### A table of volume per atom and formation energy for crystals of space group P6_3mc

We calculated the volume per atom and formation energy for 10 crystals of space group P6_3mc, using PET-MAD-S 1.6 in UPET 0.3.1, and collected the results in the table that follows. Keep in mind that the mean atomic mass is fixed by the formula and isn't calculated.

| crystal | mean atomic mass (u) | volume per atom (Å³) | formation energy (eV/atom) |
|---|---|---|---|
| MoC | 53.98 | 12.02 | 0.146 |
| SiGe3 | 61.49 | 22.13 | 0.013 |
| LiTlGe | 94.65 | 22.23 | -0.071 |
| Si2GeC3 | 27.47 | 10.88 | -0.099 |
| LiAlPBr | 36.20 | 24.74 | -0.309 |
| AlGa2As3 | 65.20 | 22.87 | -0.489 |
| AlGa2P3 | 43.23 | 20.37 | -0.586 |
| Cd3TeSe2 | 103.80 | 30.92 | -0.686 |
| CdS | 72.23 | 25.36 | -0.830 |
| AlGa2N3 | 34.74 | 11.06 | -0.997 |

If you run down the column, Cd3TeSe2 has the largest volume per atom at 30.92 Å³, and Si2GeC3 has the smallest at 10.88 Å³. There is a tendency here: where the mean atomic mass is higher, the volume per atom is usually larger too. The tendency does not hold for every pair. SiGe3 has the higher mean atomic mass (61.49 u against 36.20 u for LiAlPBr), yet its volume per atom of 22.13 Å³ is smaller than that of LiAlPBr, at 24.74 Å³. In AlGa2N3 11.06 Å³, AlGa2P3 20.37 Å³, AlGa2As3 22.87 Å³, one element steps down its group while the rest stay put, and each step raises the volume per atom.